This entry collects calculated values of the electron affinity, band gap and ionisation energy for 13 films that contain chlorine. All calculations were carried out in GPAW 26.7.0 at the PBE0@PBE level. The crystal structures had been relaxed with PBEsol before these calculations were performed.

```
crystal	crystal structure	film	electron affinity (eV)	band gap (eV)	ionisation energy (eV)
KAgCl2(001)	–	11 Å, K at the surface	0.8	3.756	4.53
Li4PCl(11-20)	R-3m	8.4 Å	2.0	2.842	4.85
Rb4HCl3(110)	P4/mmm	16.2 Å	0.5	4.512	5.02
Mg2PCl(11-20)	P-6m2	6.7 Å	2.7	3.131	5.80
BaPbH2Cl2(100)	–	9 Å, Pb at the surface	2.2	3.631	5.80
NaAgCl2(001)	–	11 Å, Na at the surface	2.1	4.021	6.17
AgCl(001)	rock salt	10.9 Å	3.6	3.329	6.97
RbKCl2(11-20)	R-3m	6.8 Å	0.9	6.068	7.00
BaCaH2Cl2(100)	–	9 Å, Ca at the surface	1.2	5.910	7.07
LiAgCl2(11-20)	R-3m	7.4 Å	2.5	4.890	7.44
Na2BrCl(110)	P4/mmm	11.5 Å	1.3	6.616	7.89
K2PtCl6(110)	Fm-3m	6.9 Å	4.2	4.272	8.50
ZnCl2(100)	Pna2_1	6.4 Å	2.2	6.703	8.89
```

A tendency can be seen for the band gap to be larger in those crystals whose ionisation energy is higher. The tendency does not hold for AgCl(001) and Rb4HCl3(110). With an ionisation energy of 6.97 eV, AgCl(001) exceeds Rb4HCl3(110) (5.02 eV) in this respect, but its band gap of 3.329 eV is smaller than that of Rb4HCl3(110), which is 4.512 eV.